## Crystals of space group Pmmm: mean nearest-neighbour distance, density and formation energy

Here are 12 crystals of space group Pmmm, with their mean nearest-neighbour distance, density and formation energy as calculated with rev-vdW-DF2 using CP2K. Unlike the other columns, the mean atomic mass needs no calculation, since the formula alone fixes it.

```
crystal	mean nearest-neighbour distance (Å)	density (g/cm³)	formation energy (eV/atom)	mean atomic mass (u)
Rb2Sr2I3Cl3	3.18	3.159	-2.13	83.3
SrCaAsCl	2.92	3.446	-1.72	59.5
Rb2Sn2I3Cl3	3.13	3.526	-1.33	89.5
Rb2Ge2I3Cl3	2.95	3.717	-1.26	80.3
Mg2Sn2TeSe2S	2.90	4.853	-0.72	75.5
Ti2AlCu	2.63	5.113	-0.24	46.6
Ti2NbN3	2.13	6.430	-1.75	38.4
HfTiNb2Si4	2.62	6.773	-0.39	65.6
Nb2AlCu	2.75	7.188	-0.12	69.1
TiNbGa2	2.80	7.266	-0.38	70.1
TiTaSiGe	2.60	8.593	-0.31	82.4
Ta4Si3Ge	2.59	11.396	-0.16	110.1
```

Where the mean nearest-neighbour distance is larger, the density is mostly lower. TiNbGa2 and Ti2NbN3 go against this tendency. TiNbGa2 has the larger mean nearest-neighbour distance (2.80 Å against 2.13 Å), yet its density is higher than that of Ti2NbN3: 7.266 g/cm³ compared with 6.430 g/cm³. Although HfTiNb2Si4 and Ta4Si3Ge share nearly the same mean nearest-neighbour distance (2.62 Å and 2.59 Å), they differ clearly in density, with 6.773 g/cm³ and 11.396 g/cm³. Rb2Sr2I3Cl3 tops the list for mean nearest-neighbour distance with 3.18 Å, while Ti2NbN3 comes last with 2.13 Å.